## Entropy at 298 K, heat capacity at 300 K, lattice thermal conductivity at 300 K and Grüneisen parameter for a set of crystals that contain phosphorus

For 17 crystals that contain phosphorus we calculated the entropy at 298 K, heat capacity at 300 K, lattice thermal conductivity at 300 K and Grüneisen parameter with PBEsol, running VASP, and the results are summarised below.

| crystal | structure | entropy at 298 K (J/(K·mol of atoms)) | isobaric heat capacity at 300 K (J/(K·mol of atoms)) | lattice thermal conductivity at 300 K (W/(m K)) | Grüneisen parameter at 300 K |
|---|---|---|---|---|---|
| Sr2PI | R-3m | 41.94 | 25 | 1.80 | 1.4 |
| In2SbP | P-4m2 | 38.66 | 24 | 11.69 | 0.6 |
| K4BeP2 | R-3m | 37.51 | 24 | 1.32 | 1.2 |
| Ga3Sb2P | Imm2 | 34.75 | 23 | 17.83 | 0.7 |
| NaSrP | P-62m | 34.23 | 24 | 2.79 | 1.4 |
| InP | P4_2/mnm | 32.94 | 23 | 22.35 | 0.5 |
| Al3Sb2P | Imm2 | 29.44 | 22 | 29.19 | 0.5 |
| Ga3InP4 | I-42m | 28.00 | 22 | 48.12 | 0.6 |
| Li2Zn2AsP | P-4m2 | 27.11 | 23 | 5.68 | 1.3 |
| Al3InP4 | P-4m2 | 23.97 | 21 | 27.89 | 0.5 |
| GaAlP2 | I-42d | 23.97 | 21 | 39.91 | 0.5 |
| Al3InP4 | P-43m | 23.93 | 21 | 29.50 | 0.5 |
| Al2GaP3 | I-4m2 | 22.97 | 21 | 39.33 | 0.5 |
| Al4AsP3 | P-4m2 | 22.83 | 21 | 42.66 | 0.5 |
| Al4AsP3 | R3m | 22.59 | 21 | 44.22 | 0.5 |
| CuPN2 | I-42d | 15.84 | 16 | 14.83 | 1.6 |
| GaBPN | P3m1 | 13.93 | 17 | 137.22 | 0.8 |

The lattice thermal conductivity at 300 K generally runs against the heat capacity at 300 K: where one is higher, the other is usually lower. One exception is Ga3InP4, whose heat capacity at 300 K of 22 J/(K·mol of atoms) is higher than the 16 J/(K·mol of atoms) of CuPN2, whilst its lattice thermal conductivity at 300 K, 48.12 W/(m K), is higher than 14.83 W/(m K). The lattice thermal conductivity at 300 K ranges from 1.32 W/(m K) for K4BeP2 to 137.22 W/(m K) for GaBPN.